Mean nearest-neighbour distance, formation energy and density for crystals of four elements

The table lists 15 crystals of four elements. For each, it gives the mean nearest-neighbour distance, formation energy and density. The values were calculated with MACE-MPA-0 in MACE 0.3.16.

```
crystal              mean nearest-neighbour distance (Å)  formation energy (eV/atom)  density (g/cm³)
TiTaCo3Ru3 (P4mm)                                 2.5954                      -0.195             11.1
BaSn2PbO6 (Imm2)                                  2.1977                      -1.940              7.8
GdInCuO4 (I4mm)                                   2.1126                      -1.977              7.6
La2BeSnO6 (R-3)                                   2.0310                      -2.778              6.9
Ba3HfTi2O9 (P4mm)                                 2.1709                      -3.313              6.7
ZrVCo2Si2 (Pmn2_1)                                2.3952                      -0.712              6.5
ZrTaVSi6 (P2)                                     2.5383                      -0.447              6.2
CaLi2Ta2O7 (I4/mmm)                               2.0471                      -2.936              6.0
Sr2NbRuO6 (P4/mbm)                                2.1092                      -2.498              5.9
MgCdSn2Se4 (Cmmm)                                 2.8804                      -0.607              5.7
BaAlGaTe4 (I222)                                  2.8030                      -0.869              4.8
YAlGa2As4 (Pm)                                    2.4994                      -0.468              4.4
BaZrB2O6 (R-3)                                    1.5996                      -3.084              4.2
RbKSeBr6 (P4/nmm)                                 2.8740                      -1.075              3.6
AlGaSiO (P3m1)                                    2.0839                      -0.627              3.2
```

Of all the crystals, TiTaCo3Ru3 reached the highest formation energy: -0.195 eV/atom. Ba3HfTi2O9 had the lowest formation energy: -3.313 eV/atom. Mean nearest-neighbour distance and formation energy tended to rise together. A larger mean nearest-neighbour distance usually came with a higher formation energy. An exception appeared with BaSn2PbO6. Its mean nearest-neighbour distance of 2.1977 Å exceeded the 2.0839 Å of AlGaSiO. Its formation energy of -1.940 eV/atom was nonetheless lower than that of AlGaSiO, which was -0.627 eV/atom. Likewise, RbKSeBr6 did not follow the pattern when set against YAlGa2As4. Its mean nearest-neighbour distance was larger: 2.8740 Å compared with 2.4994 Å. Its formation energy was nevertheless lower: -1.075 eV/atom compared with -0.468 eV/atom.